Listed below are 8 crystals of two elements together with their Fermi velocity and density of states near the Fermi level. The values come from optB88-vdW calculations performed in Quantum ESPRESSO. The crystal structures used here had previously been relaxed with PBE+D3(BJ). The mean atomic mass given in the table is derived from the composition alone.

```
crystal    structure  mean atomic mass (u)  mean Fermi velocity (×10⁵ m/s)  DOS within 0.2 eV of the Fermi level (states/eV per atom)
PdTe2      CdI2 type                 120.5                            6.81                                                      0.482
IrTe2      CdI2 type                 149.1                            5.94                                                      0.583
HfTe2      CdI2 type                 144.6                            4.99                                                      0.289
InSe     zinc blende                  96.9                            4.79                                                      0.593
RhTe2      CdI2 type                 119.4                            6.54                                                      0.548
ZrTe2      CdI2 type                 115.5                            5.24                                                      0.329
TiTe2      CdI2 type                 101.0                            4.51                                                      0.464
InSe        P6_3/mmc                  96.9                            6.02                                                      0.505
```

No clear relation between the mean atomic mass and the density of states near the Fermi level is apparent in this table. The density of states near the Fermi level is highest for InSe (zinc blende) and lowest for HfTe2, with values of 0.593 states/eV per atom and 0.289 states/eV per atom respectively. A consistent decrease of the density of states near the Fermi level is seen down the group: TiTe2 0.464 states/eV per atom, ZrTe2 0.329 states/eV per atom, HfTe2 0.289 states/eV per atom.